We consider 14 films that contain arsenic. Their electron affinity, ionisation energy and band gap were computed in VASP at the r2SCAN level and are listed below. Before these calculations, all structures were relaxed with PBEsol.

| crystal | crystal structure | film | electron affinity (eV) | ionisation energy (eV) | band gap (eV) |
|---|---|---|---|---|---|
| Ga2In2SbAsN2(11-20) | – | 7 Å, Sb at the surface | 4.30 | 4.536 | 0.2 |
| AlIn2Sb2As(010) | Imm2 | 6.6 Å | 4.52 | 4.950 | 0.4 |
| In2BAsP2(100) | I-4m2 | 3.8 Å | 3.99 | 4.467 | 0.5 |
| Ga2AsN(11-20) | R3m | 5.4 Å | 4.52 | 5.130 | 0.6 |
| AlGa3As2P2(11-20) | R3m | 9.8 Å | 4.37 | 5.465 | 1.1 |
| Ge15As2N18(0001) | – | 8 Å, As at the surface | 4.59 | 5.827 | 1.2 |
| GaIn4As5(11-20) | R3m | 8.5 Å | 3.92 | 5.164 | 1.2 |
| Ga3In3SbAs5(100) | – | 12 Å, Sb at the surface | 3.78 | 5.104 | 1.3 |
| Na2Mg2SbAs(110) | Pmma | 9.0 Å | 2.84 | 4.198 | 1.4 |
| Al2GaIn3As3P3(010) | Cm | 12.3 Å | 4.03 | 5.462 | 1.4 |
| Sr2Zn2AsPF2(100) | – | 8 Å, P at the surface | 2.20 | 3.749 | 1.6 |
| Al2AsP(010) | Pmc2_1 | 13.6 Å | 3.96 | 5.610 | 1.7 |
| GaInAsP(11-20) | P3m1 | 8.1 Å | 3.72 | 5.504 | 1.8 |
| Al3SbAsP(010) | Cm | 4.1 Å | 3.70 | 5.798 | 2.1 |

Crystals with a larger band gap tend to have a smaller electron affinity. The rule is not strict. Ge15As2N18(0001) is an exception. Its band gap is larger than that of Ga2In2SbAsN2(11-20) (1.2 eV against 0.2 eV). Yet its electron affinity, 4.59 eV, is larger than that of Ga2In2SbAsN2(11-20), 4.30 eV. Of the crystals listed, 3 contain nitrogen. Their mean electron affinity is 4.47 eV. The mean for the remainder is 3.73 eV.